Crystals that contain hafnium: calculated densities

The table lists the densities of 18 crystals that contain hafnium, calculated with PBE in SIESTA. The mean atomic mass is not a calculated result but follows from the formula.

```
crystal            structure  mean atomic mass (u)  density (g/cm³)
ZrHf2TiO8                 P2                 52.01            6.278
HfTiO4                Pmn2_1                 48.39            4.205
Zr2Hf4NbN7              C2/m                 77.67           10.927
Hf2Pb3O7              I4/mmm                 90.88            9.847
HfTaRe                  Imma                181.88           16.148
Hf4TeSe2S5                Cm                 96.65            6.373
HfCrCN                    Cm                 64.13            9.997
Zr2HfTiN4               P4mm                 58.10            8.349
Sc2HfO5               Cmc2_1                 43.55            5.288
ZrHfO4               P-42_1m                 55.62            7.141
ZrHfS4                  R-3m                 66.33            5.681
HfPbO3      cubic perovskite                 86.74           10.016
HfTi                    R-3m                113.18            9.373
Zr2HfTiN4               P2/m                 58.10            8.384
ZrHf3N4                 R-3m                 85.34           11.893
HfSiO4                  C2/m                 45.10            6.514
Hf2TiVN4                P2/m                 63.98            9.943
Zr2HfNbN4              I-4m2                 63.73            8.999
```

Of all entries, HfTaRe has the highest density, 16.148 g/cm³, and HfTiO4 the lowest, 4.205 g/cm³. Crystals with a higher density mostly have a higher mean atomic mass as well, though not without exception. Against this tendency, Hf2TiVN4 combines a higher density than Hf4TeSe2S5 (9.943 g/cm³ against 6.373 g/cm³) with a mean atomic mass that is lower (63.98 u against 96.65 u). The heavier atoms of Hf4TeSe2S5 do not make it the denser crystal, because they take up more room (25.183 Å³ per atom against 10.685 Å³ for Hf2TiVN4). Since density is mean atomic mass over volume per atom, this difference in volume decides the comparison. A further exception is Zr2Hf4NbN7, which has a higher density than HfTi (10.927 g/cm³ against 9.373 g/cm³) but a lower mean atomic mass (77.67 u against 113.18 u). The lower density of HfTi compared with Zr2Hf4NbN7 comes from its volume per atom, 20.051 Å³ against 11.804 Å³. Its atoms are heavier, but in the ratio of mean atomic mass to volume per atom the volume difference dominates. The mean density is 7.041 g/cm³ among the 7 crystals that contain oxygen and 9.642 g/cm³ among the others.